For this table we took 7 crystals of space group P4/nmm that contain arsenic and ran PBEsol calculations in VASP to get their density of states near the Fermi level, density and mean nearest-neighbour distance. Unlike the other columns, the mean atomic mass needed no calculation, since the formula fixed it.

```
crystal,DOS within 0.2 eV of the Fermi level (states/eV per atom),mean atomic mass (u),density (g/cm³),mean nearest-neighbour distance (Å)
LaZn2InAs,0.4,91.88,7.2,2.72
LaCuAs2,0.3,88.08,7.3,2.70
YCuAs2,0.2,75.57,6.9,2.65
SrZn2As2,0.3,73.64,5.9,2.69
ScCuAs2,0.3,64.59,6.5,2.60
Mn2As,0.6,61.60,7.8,2.40
LiZrSiAs,0.2,50.29,5.1,2.60
```

The largest mean nearest-neighbour distance in the table belonged to LaZn2InAs (2.72 Å), and the smallest mean nearest-neighbour distance belonged to Mn2As (2.40 Å). When we lined up mean nearest-neighbour distance against mean atomic mass, the crystals with a larger mean nearest-neighbour distance mostly had a higher mean atomic mass too, though not in every case.

SrZn2As2 and YCuAs2 were among the cases that broke the trend. With 2.69 Å, SrZn2As2 had a mean nearest-neighbour distance that was larger than the 2.65 Å of YCuAs2, and still its mean atomic mass of 73.64 u was lower than the 75.57 u of YCuAs2. Swapping one element for the next one down its group, as in ScCuAs2 2.60 Å, YCuAs2 2.65 Å, LaCuAs2 2.70 Å, raised the mean nearest-neighbour distance at each step.